We calculated the lattice parameter b and mean nearest-neighbour distance of 8 crystals of space group P2_1/m that contain antimony with PET-MAD-S 1.6. The calculations were run in UPET 0.3.1, and the results are collected in the table below. The mean atomic mass is not a result of the calculations. It follows directly from the chemical formula.

```
crystal,mean atomic mass (u),b (Å),mean nearest-neighbour distance (Å)
BaSb2,127,4.43,3.1266
BiSb,165,4.41,2.9719
CdSb2,119,4.24,2.9664
Sb2Te2Se,116,4.23,2.8857
InAu2Sb,158,5.68,2.8224
Sb2Te2S,106,4.20,2.7745
SiGe2Sb4,94,4.25,2.6490
Si2GeSb4,88,4.21,2.6248
```

Broadly, the mean atomic mass follows the lattice parameter b: a larger lattice parameter b mostly goes with a higher mean atomic mass. SiGe2Sb4 and Sb2Te2Se show an exception. The lattice parameter b is larger for SiGe2Sb4 (4.25 Å, against 4.23 Å for Sb2Te2Se), yet the mean atomic mass of SiGe2Sb4 is lower: 94 u against 116 u. The lattice parameter b ranges from 4.20 Å for Sb2Te2S to 5.68 Å for InAu2Sb.